## Net spin moment per atom and density of states near the Fermi level of crystals that contain sulfur

This table holds calculated values of the net spin moment per atom and density of states near the Fermi level for 14 crystals that contain sulfur. The calculations were done in SIESTA at the LDA level. The mean atomic mass is simply worked out from the formula, so it is not a result of the calculations.

| crystal | structure | net moment per atom (μB) | DOS within 0.2 eV of the Fermi level (states/eV per atom) | mean atomic mass (u) |
|---|---|---|---|---|
| CoS | P4/nmm | 0.000 | 1.00 | 45.50 |
| VReSeS3 | P3m1 | 0.000 | 0.93 | 68.72 |
| ZrReTe2S2 | P-6m2 | 0.012 | 0.88 | 99.46 |
| MnS | P4/nmm | 0.485 | 0.85 | 43.50 |
| TiReTe2S2 | P-6m2 | 0.000 | 0.83 | 92.23 |
| TlCo2S2 | I4/mmm | 0.276 | 0.80 | 77.27 |
| NbVTeS3 | P3m1 | 0.106 | 0.69 | 61.27 |
| TiSnSeS3 | P3m1 | 0.000 | 0.64 | 56.95 |
| NbCrS4 | Cmmm | 0.331 | 0.56 | 45.52 |
| VWSe2S2 | P3m1 | 0.001 | 0.54 | 76.14 |
| VCrS4 | P-6m2 | 0.000 | 0.49 | 38.53 |
| VSnSeS3 | P3m1 | 0.181 | 0.47 | 57.47 |
| VMoSeS3 | P3m1 | 0.099 | 0.40 | 53.67 |
| VSn2Se3S3 | Cm | 0.032 | 0.40 | 69.05 |

In this table, the density of states near the Fermi level and the net spin moment per atom show no clear relation to each other.